Each row gives one of 11 crystals that contain molybdenum. The columns hold the product of resistivity and mean free path and formation energy, as calculated with PBEsol in GPAW 26.7.0.

```
crystal   structure  resistivity × mean free path (×10⁻¹⁶ Ω m²)  formation energy (eV/atom)
WMoC         Pmn2_1                                         8.2                       −0.16
AgIrWMo        Pmm2                                         9.8                        0.16
HfMoPC         P3m1                                        17.9                       −0.54
TaMo3          Cmmm                                         8.4                       −0.07
PtWMo2       P4/mmm                                         5.7                       −0.08
HfMoC          P3m1                                        18.3                       −0.46
WMoSi3Ge       P4mm                                        49.1                       −0.41
GaMo2C          R3m                                        10.8                       −0.20
WMo          P4/nmm                                         7.6                       −0.01
TaMoCN         P3m1                                        22.0                       −0.54
HfWMoC3        P3m1                                         8.9                       −0.28
```

- WMoSi3Ge has the largest product of resistivity and mean free path in the table, at 49.1 ×10⁻¹⁶ Ω m². PtWMo2 has the smallest, at 5.7 ×10⁻¹⁶ Ω m².
- Sorting by product of resistivity and mean free path roughly sorts by formation energy in the opposite direction. The match is not exact.
- Compare AgIrWMo with WMoC. The product of resistivity and mean free path of AgIrWMo is larger, at 9.8 ×10⁻¹⁶ Ω m² versus 8.2 ×10⁻¹⁶ Ω m². Its formation energy, at 0.16 eV/atom versus −0.16 eV/atom, is higher all the same.

The calculations say nothing about whether these crystals can be made. Some have only been computed.